# Calculated density of states near the Fermi level and Fermi velocity of crystals of two elements

This table contains calculated values of density of states near the Fermi level and Fermi velocity for 13 crystals of two elements. All calculations were done in FLEUR using LDA. The geometries were taken from earlier relaxations with PBEsol.

```
crystal   structure  DOS within 0.2 eV of the Fermi level (states/eV per atom)  mean Fermi velocity (×10⁵ m/s)
Ti3Mn    Cu3Au type                                                      1.764                           2.832
TiTa2         P-3m1                                                      1.612                           3.059
CePt           R-3m                                                      1.538                           3.542
VO        rock salt                                                      1.148                           4.493
AlFe      CsCl type                                                      1.137                           3.170
NbAg      NiAs type                                                      1.125                           2.429
TaMo      CsCl type                                                      0.580                           8.193
NiCu2          Immm                                                      0.563                           4.699
NiAs      NiAs type                                                      0.555                           5.777
GaNi      CsCl type                                                      0.425                           7.057
Al2Ga     CdI2 type                                                      0.384                          13.657
LuB2         P6/mmm                                                      0.290                           6.862
Ge3Pb           R3m                                                      0.151                           6.393
```

For most crystals in the table, a higher Fermi velocity corresponds to a lower density of states near the Fermi level. This does not hold for CePt and NbAg: CePt has the higher Fermi velocity of the two, 3.542 ×10⁵ m/s compared with 2.429 ×10⁵ m/s, while its density of states near the Fermi level of 1.538 states/eV per atom is higher than the 1.125 states/eV per atom of NbAg. TaMo and Ge3Pb form another exception. Although TaMo has a higher Fermi velocity than Ge3Pb (8.193 ×10⁵ m/s and 6.393 ×10⁵ m/s), the density of states near the Fermi level of TaMo (0.580 states/eV per atom) is higher than that of Ge3Pb (0.151 states/eV per atom). Ti3Mn has the highest density of states near the Fermi level (1.764 states/eV per atom) and Ge3Pb the lowest (0.151 states/eV per atom).